Using VASP at the PBEsol level, the surface energy and minimum direct gap were obtained for 15 films with (110) faces that contain nitrogen. They are listed below.

```
crystal,crystal structure,film,surface energy (J/m²),minimum direct gap (eV)
HfNF(110),half-Heusler,12.7 Å,1.195,3.433
BN(110),zinc blende,19.1 Å,3.172,2.932
TaNO(110),C2/m,3.7 Å,0.887,2.412
BC2N(110),P222_1,5.1 Å,2.414,1.561
ScAl2InN4(110),Imma,8.7 Å,1.093,1.470
GaAlN2(110),P4/mmm,14.5 Å,1.239,1.408
AlN(110),rock salt,11.5 Å,3.410,1.176
Sc3Al2N5(110),I4/mmm,4.3 Å,1.213,1.173
Sc2GaN3(110),I4/mmm,8.8 Å,1.125,1.043
Sc3InN4(110),P4/mmm,9.0 Å,1.165,0.998
Sc4AlN5(110),I4/m,9.8 Å,2.163,0.878
YScInN3(110),I4mm,9.4 Å,0.973,0.854
YSc3InN5(110),I4mm,9.2 Å,1.057,0.674
SiN2(110),Pa-3,7.9 Å,4.669,0.570
YSc4N5(110),I4/mmm,4.6 Å,1.183,0.199
```

In this table the surface energy and the minimum direct gap show no clear relation. The minimum direct gap ranges from 0.199 eV for YSc4N5(110) to 3.433 eV for HfNF(110).